**Table of films with (010) faces with their computed band gap, electron affinity and ionisation energy**

For 13 films with (010) faces we calculated the band gap, electron affinity and ionisation energy with PBEsol+D3(BJ) in GPAW 26.7.0, and the table collects the results. The crystal structures were relaxed beforehand with PBE, and these calculations start from those structures.

```
crystal	crystal structure	film	band gap (eV)	electron affinity (eV)	ionisation energy (eV)
GaInN2(010)	Pmc2_1	17.7 Å	0.42	4.79	5.2
Al2CO(010)	Ima2	7.8 Å	0.48	3.74	4.2
Ge2Sn2C(010)	Cm	3.9 Å	0.56	3.94	4.5
LiBC5(010)	Amm2	7.6 Å	0.62	4.48	5.1
Al2InAs3(010)	Imm2	18.7 Å	0.78	4.35	5.1
AlGa2As3(010)	Imm2	12.2 Å	0.91	4.21	5.1
Al5GaAs4P2(010)	Cm	18.0 Å	0.92	4.40	5.3
Cd2HgTe2Se(010)	Imm2	9.2 Å	0.93	4.36	5.3
BaSeS(010)	Cc	9.8 Å	1.23	3.16	4.4
SnSiO4(010)	Cmmm	6.5 Å	1.53	6.04	7.6
AlIn2As2P(010)	Cm	4.2 Å	1.83	3.51	5.3
BiSeCl(010)	Pnma	4.2 Å	2.27	3.22	5.5
Li2AlGaO4(010)	C2/m	7.2 Å	2.55	3.31	5.9
```

The ionisation energy is highest for SnSiO4(010) (7.6 eV) and lowest for Al2CO(010) (4.2 eV). Roughly speaking, the crystals that have the higher ionisation energy are also the ones with the larger band gap, though there are exceptions. Not every pair fits. For GaInN2(010) the ionisation energy is 5.2 eV and for BaSeS(010) it is 4.4 eV, so GaInN2(010) is ahead there. Its band gap, however, is smaller: 0.42 eV for GaInN2(010), 1.23 eV for BaSeS(010). If we split the table, the 3 crystals that contain carbon average 4.6 eV in ionisation energy, and the others average 5.5 eV.